These 16 crystals that contain cadmium are listed with their effective electron masses, which we calculated with PBE+D3(BJ) in GPAW 26.7.0. The atoms sit where a prior PBEsol relaxation put them. No calculation is needed for the mean atomic mass, since the formula fixes it. Whether all of these crystals can be made is not something these calculations show. Some exist only on paper so far.

| crystal | electron mass (mₑ) | mean atomic mass (u) |
|---|---|---|
| MgZn2CdSe2S2 (P3m1) | 0.14 | 61.19 |
| ZnCd3Se4 (P3m1) | 0.07 | 89.81 |
| Mg3CdTe4 (Cm) | 0.15 | 86.97 |
| CdSe (wurtzite) | 0.07 | 95.69 |
| Be2Cd2TeSe3 (P3m1) | 0.14 | 75.92 |
| MgZn2CdSe4 (P3m1) | 0.11 | 72.92 |
| ZnCdC2O6 (R-3) | 0.73 | 29.78 |
| MgZnCd2Se4 (Amm2) | 0.10 | 78.80 |
| MgZn2CdS4 (P3m1) | 0.19 | 49.46 |
| Mg2Cd2TeSe3 (P3m1) | 0.12 | 79.74 |
| Zn6CdHgS8 (P3m1) | 0.17 | 60.11 |
| ZnCdSi2O6 (R3) | 0.31 | 33.00 |
| Be3CdTe4 (Cm) | 0.39 | 81.23 |
| MgZnCd2Te4 (Cm) | 0.10 | 103.11 |
| Zn3CdTe3Se (P3m1) | 0.09 | 96.29 |
| Cd2SeS (P-4m2) | 0.09 | 83.96 |

As the effective electron mass goes up, the mean atomic mass mostly goes down. Take Be3CdTe4 and MgZn2CdSe2S2: the effective electron mass is larger for Be3CdTe4 (0.39 mₑ against 0.14 mₑ), but the mean atomic mass is higher (81.23 u against 61.19 u). Averaged over the 9 crystals that contain selenium, the effective electron mass is 0.10 mₑ, against 0.29 mₑ for the rest.